Crystals that contain germanium and their calculated mean nearest-neighbour distance and minimum optical phonon frequency

The mean nearest-neighbour distance and minimum optical phonon frequency of the 9 crystals that contain germanium in the following table are calculated values, obtained with PBEsol as implemented in GPAW 26.7.0. The column of mean atomic masses is taken from the formulas and does not come from the calculations.

```
crystal           structure  mean atomic mass (u)  mean nearest-neighbour distance (Å)  min. optical phonon at Γ (cm⁻¹)
Si5Ge3                 Cmm2                  44.8                                2.379                               84
CaGaGeH                P3m1                  45.9                                2.103                              147
Si2Ge2SnC             I-4m2                  55.4                                2.245                               42
Ge2SnS3                Immm                  60.0                                2.675                             -101
Si2GeSn                 R3m                  61.9                                2.424                               59
VGaGe2                 P3m1                  66.5                                2.508                              -37
Au2GeSe3                 Cm                 117.2                                2.477                              -76
CsGeI3     cubic perovskite                 117.2                                3.179                              -32
Cs2GeI6               Fm-3m                 122.2                                3.044                               22
```

Of all the crystals in the table, CaGaGeH shows the highest minimum optical phonon frequency (147 cm⁻¹) and Ge2SnS3 the lowest (-101 cm⁻¹). There is a general tendency for the mean nearest-neighbour distance to be smaller in crystals whose minimum optical phonon frequency is higher. Cs2GeI6 and Au2GeSe3 go against this: Cs2GeI6 has the higher minimum optical phonon frequency of the two (22 cm⁻¹ against -76 cm⁻¹), yet its mean nearest-neighbour distance is larger (3.044 Å against 2.477 Å). Taken separately, the 3 crystals that contain silicon average 62 cm⁻¹ in minimum optical phonon frequency, and the rest average -13 cm⁻¹.

In the phonon table, negative frequencies stand for imaginary modes, and their presence means that the structure is not stable in the form given here.